Listed below are the calculated band gap and effective electron mass of 11 crystals of four elements. The calculations were done with r2SCAN in VASP. The column with the mean atomic mass contains no calculated values. These follow from the formula of each crystal.

```
crystal       structure  band gap (eV)  electron mass (mₑ)  mean atomic mass (u)
Ga4In4As3P5        Amm2          0.994                0.07                 69.86
Al2Ga2SbAs3        Amm2          0.477                0.09                 67.49
Ga2AgAuS4        P222_1          1.192                0.18                 71.57
ZnCdPb10Te12       C2/m          0.457                0.23                157.54
GaCuSi2O6            R3          0.708                0.37                 28.54
BaSrCl2F2          Imma          6.197                0.56                 55.64
NaHSeO4          P2_1/c          4.413                0.63                 23.85
AlB3PN3              Cm          0.826                0.73                 16.55
Rb2TiCu2S4     P4_2/mcm          1.855                0.93                 52.68
LuScNb2O8            P2          4.008                2.08                 44.48
ScNbSi2O8         I-4m2          3.339                2.10                 26.84
```

Looking down the table, one sees that the mean atomic mass mostly runs opposite to the effective electron mass: crystals with a larger effective electron mass usually have a lower mean atomic mass. The trend does not hold for LuScNb2O8 and NaHSeO4. Although LuScNb2O8 has the larger effective electron mass of the two (2.08 mₑ against 0.63 mₑ), its mean atomic mass is higher than that of NaHSeO4 (44.48 u against 23.85 u).